## Computed electron affinity, minimum direct gap and ionisation energy of films with (110) faces

What you see in the table are the electron affinity, minimum direct gap and ionisation energy of 13 films with (110) faces, calculated with PBEsol using GPAW. These calculations use structures that were relaxed with a different method, r2SCAN.

| crystal | crystal structure | film | electron affinity (eV) | minimum direct gap (eV) | ionisation energy (eV) |
|---|---|---|---|---|---|
| Pb2SeS(110) | P4/mmm | 9.0 Å | 3.628 | 0.735 | 4.4 |
| Li3ICl2(110) | I4/mmm | 13.7 Å | 1.389 | 4.988 | 6.2 |
| InSb(110) | zinc blende | 7.0 Å | 4.275 | 0.850 | 4.5 |
| LiInO2(110) | I4_1/amd | 9.2 Å | 3.893 | 1.607 | 5.5 |
| Na2Se(110) | antifluorite | 4.8 Å | 2.231 | 2.223 | 4.4 |
| MgTe(110) | rock salt | 16.7 Å | 4.476 | 0.481 | 4.8 |
| GaAs(110) | zinc blende | 6.1 Å | 4.741 | 0.832 | 5.0 |
| SrMgSe2(110) | P4/mmm | 5.9 Å | 3.468 | 1.403 | 4.9 |
| BiAsSe(110) | Pnma | 7.0 Å | 4.157 | 0.357 | 4.5 |
| NaI(110) | rock salt | 11.3 Å | 2.530 | 3.086 | 5.6 |
| LiCl(110) | rock salt | 8.9 Å | 1.248 | 5.080 | 6.3 |
| AlN(110) | zinc blende | 7.8 Å | 3.125 | 2.663 | 5.5 |
| LiSi2N3(110) | Cmc2_1 | 9.2 Å | 1.697 | 3.828 | 5.3 |

- Of all the crystals here, LiCl(110) has the largest minimum direct gap, at 5.080 eV, and BiAsSe(110) has the smallest, at 0.357 eV.
- If you sort by electron affinity, the minimum direct gap tends to drop as you go along. It is a tendency, not a strict rule.
- One pair that breaks the pattern is GaAs(110) and BiAsSe(110). The electron affinity of GaAs(110) is 4.741 eV and that of BiAsSe(110) is 4.157 eV, yet the minimum direct gap of GaAs(110), 0.832 eV, is larger than the 0.357 eV of BiAsSe(110).
- The same thing happens with InSb(110) and Pb2SeS(110). InSb(110) has a larger electron affinity than Pb2SeS(110) (4.275 eV versus 3.628 eV), and still its minimum direct gap is larger, 0.850 eV compared with 0.735 eV.
- If we split the table, the 4 crystals that contain lithium average 3.876 eV in minimum direct gap, and the others average 1.403 eV.